### Crystals of space group R-3m: Drude plasma energy and basal-plane product of resistivity and mean free path

The table lists the Drude plasma energy and basal-plane product of resistivity and mean free path of 10 crystals of space group R-3m, calculated with r2SCAN in the unnamed code. All calculations used structures previously relaxed with PBEsol.

| crystal | Drude plasma energy (eV) | basal-plane product of resistivity and mean free path (×10⁻¹⁶ Ω m²) |
|---|---|---|
| Ba2N | 2.20 | 24.521 |
| PtSnO2 | 4.60 | 10.379 |
| CoPtO2 | 4.91 | 14.733 |
| Hf2PC | 5.35 | 10.439 |
| Li3Ga2 | 5.78 | 14.223 |
| TaSiC2 | 5.88 | 11.723 |
| Hf2CO | 6.18 | 9.172 |
| TaSiB2 | 6.86 | 7.980 |
| Hf2CN | 7.03 | 10.100 |
| Zn3In2 | 8.12 | 9.809 |

No crystal in the table exceeds the basal-plane product of resistivity and mean free path of Ba2N, which is 24.521 ×10⁻¹⁶ Ω m², and none falls below that of TaSiB2, which is 7.980 ×10⁻¹⁶ Ω m². Crystals with a larger basal-plane product of resistivity and mean free path tend to have a lower Drude plasma energy. The tendency does not hold for Li3Ga2 and PtSnO2. The basal-plane product of resistivity and mean free path of Li3Ga2, 14.223 ×10⁻¹⁶ Ω m², is larger than that of PtSnO2, 10.379 ×10⁻¹⁶ Ω m², but its Drude plasma energy, 5.78 eV, is higher than the 4.60 eV of PtSnO2.